# A table of crystals that contain germanium with their bulk modulus, transverse speed of sound, formation energy and mean nearest-neighbour distance

The table below lists the bulk modulus, transverse speed of sound, formation energy and mean nearest-neighbour distance of 11 crystals that contain germanium, all calculated with PET-OMat-S in UPET 0.3.1.

| crystal | structure | bulk modulus (GPa) | transverse speed of sound (km/s) | formation energy (eV/atom) | mean nearest-neighbour distance (Å) |
|---|---|---|---|---|---|
| GdHf2Ge2 | I4/mmm | 89 | 1.877 | -0.586 | 2.7623 |
| Hf4Pt7Ge6 | Im-3m | 159 | 1.011 | -0.643 | 2.6833 |
| TaWSi3Ge | Amm2 | 184 | 3.746 | -0.258 | 2.6698 |
| Ta2Mo2Si7Ge | Imm2 | 182 | 4.206 | -0.381 | 2.6618 |
| TaIrGe | half-Heusler | 203 | 2.001 | -0.580 | 2.6085 |
| NiIrRuGe | P4mm | 227 | 2.186 | 0.035 | 2.5822 |
| SiGe2Pb | P1 | 48 | 2.130 | 0.212 | 2.5133 |
| Fe6CoGe | P4/mmm | 143 | 2.830 | -0.051 | 2.4640 |
| TmFe2SiGe | I4mm | 133 | 2.807 | -0.565 | 2.4315 |
| SiGe5SnC5 | Pm | 118 | 3.614 | 0.662 | 1.9503 |
| Ge5SnN8 | Pm | 144 | 3.611 | -0.007 | 1.8660 |

Comparing the columns, crystals with a higher formation energy mostly have a smaller mean nearest-neighbour distance. Compare NiIrRuGe and TmFe2SiGe. NiIrRuGe has the higher formation energy, 0.035 eV/atom against -0.565 eV/atom. But its mean nearest-neighbour distance, 2.5822 Å, is larger than the 2.4315 Å of TmFe2SiGe. The highest formation energy in the table belongs to SiGe5SnC5 (0.662 eV/atom). The lowest belongs to Hf4Pt7Ge6 (-0.643 eV/atom).